# Computed minimum direct gap, electron affinity, mean nearest-neighbour distance and surface energy for films with (110) faces

The minimum direct gap, electron affinity, mean nearest-neighbour distance and surface energy of 10 films with (110) faces are given below. Each value is a calculated result. The calculations used LDA in VASP.

| crystal | crystal structure | film | minimum direct gap (eV) | electron affinity (eV) | mean nearest-neighbour distance (Å) | surface energy (J/m²) |
|---|---|---|---|---|---|---|
| BaS(110) | rock salt | 17.8 Å | 1.6 | 2.53 | 3.0676 | 0.80 |
| CaTe(110) | rock salt | 8.9 Å | 1.6 | 3.16 | 3.0177 | 0.75 |
| ZrHfO4(110) | I4_1/a | 3.5 Å | 3.7 | 2.74 | 1.9708 | 1.21 |
| Mg3ZnS4(110) | P4/mmm | 10.2 Å | 1.7 | 4.06 | 2.4719 | 0.52 |
| SiO2(110) | P4_12_12 | 10.5 Å | 2.7 | 4.04 | 1.6037 | 3.09 |
| HfSiO4(110) | I4_1/amd | 6.9 Å | 4.3 | 3.89 | 1.7123 | 1.64 |
| TiO2(110) | I4_1/amd | 5.3 Å | 2.8 | 4.71 | 1.8029 | 1.31 |
| CsSc3Au2Te6(110) | C2/m | 12.0 Å | 0.5 | 4.45 | 2.8021 | 0.46 |
| Na2S(110) | antifluorite | 6.8 Å | 2.2 | 2.75 | 2.7043 | 0.50 |
| GaCuSe2(110) | I-42d | 5.9 Å | 0.9 | 4.98 | 2.3366 | 0.51 |

Crystals with a larger minimum direct gap mostly have a higher surface energy as well. This is a tendency, not a strict rule. Compare Na2S(110) with BaS(110). The minimum direct gap is larger for Na2S(110), at 2.2 eV against 1.6 eV. The surface energy of Na2S(110), 0.50 J/m², is nevertheless lower than that of BaS(110), 0.80 J/m². Split the table by whether the crystals contain oxygen. The 4 that do have a mean surface energy of 1.81 J/m². The rest have 0.59 J/m². The surface energy ranges from 0.46 J/m² to 3.09 J/m². The low end is CsSc3Au2Te6(110). The high end is SiO2(110).